### Results for point defects in crystals that contain silicon: maximum gap near the Fermi level and distance to the site's neighbours

We calculated the maximum gap near the Fermi level and distance to the site's neighbours of 9 point defects in crystals that contain silicon with r2SCAN, using VASP. The results are collected in the table.

```
crystal     crystal structure                      defect  max. gap near the Fermi level (eV)  mean distance to neighbours (Å)
SiO2                 P4_12_12   C-doped, cell of 48 atoms                                6.31                            1.394
SiS2                    I-42d  Cu-doped, cell of 24 atoms                                2.95                            2.213
MgSiN2                 Pna2_1                      25% Sb                                2.39                            2.106
SiC                  wurtzite  Ge-doped, cell of 36 atoms                                2.02                            2.177
GeSiC2                  P-4m2  In-doped, cell of 32 atoms                                1.64                            2.152
MgCdSi2As4                I-4  Te-doped, cell of 40 atoms                                1.51                            2.748
SiGe2                   I-4m2                      25% Sb                                0.65                            2.621
Si3Ge                   P-3m1  Ga-doped, cell of 32 atoms                                0.39                            2.388
Si7Sn                   P-4m2  Ga-doped, cell of 32 atoms                                0.34                            2.401
```

The distance to the site's neighbours was largest for Te-doped MgCdSi2As4 (2.748 Å) and smallest for C-doped SiO2 (1.394 Å). As a tendency, a larger maximum gap near the Fermi level went with a smaller distance to the site's neighbours in this table. Cu-doped SiS2 and In-doped GeSiC2 went against the tendency. The maximum gap near the Fermi level was larger for Cu-doped SiS2 (2.95 eV) than for In-doped GeSiC2 (1.64 eV), while the distance to the site's neighbours of Cu-doped SiS2 (2.213 Å) was larger than that of In-doped GeSiC2 (2.152 Å).